For 10 crystals of space group P-43m, the mean nearest-neighbour distance and band gap were calculated with SCAN, using GPAW 26.7.0, and are given in the following table.

```
crystal     mean nearest-neighbour distance (Å)  band gap (eV)
Ga3InP4                                  2.4007          1.570
Mg4Se3S                                  2.5079          3.391
AlB3P4                                   2.0554          1.266
Li4Zn4As3P                               2.5074          1.317
Ga3InSb4                                 2.6740          0.000
Al3GaP4                                  2.3679          1.949
Mg3CdS4                                  2.4590          3.257
Si4Ge3C                                  2.1519          0.000
Ga3InAs4                                 2.4872          0.407
NbAg3S4                                  2.4083          1.863
```

- With respect to the mean nearest-neighbour distance, the extremes are Ga3InSb4 at 2.6740 Å and AlB3P4 at 2.0554 Å.
- Within this table, the mean nearest-neighbour distance and the band gap show no clear relation.
- Although the mean nearest-neighbour distance of Mg4Se3S (2.5079 Å) is close to that of Ga3InAs4 (2.4872 Å), their band gap differs markedly: 3.391 eV against 0.407 eV.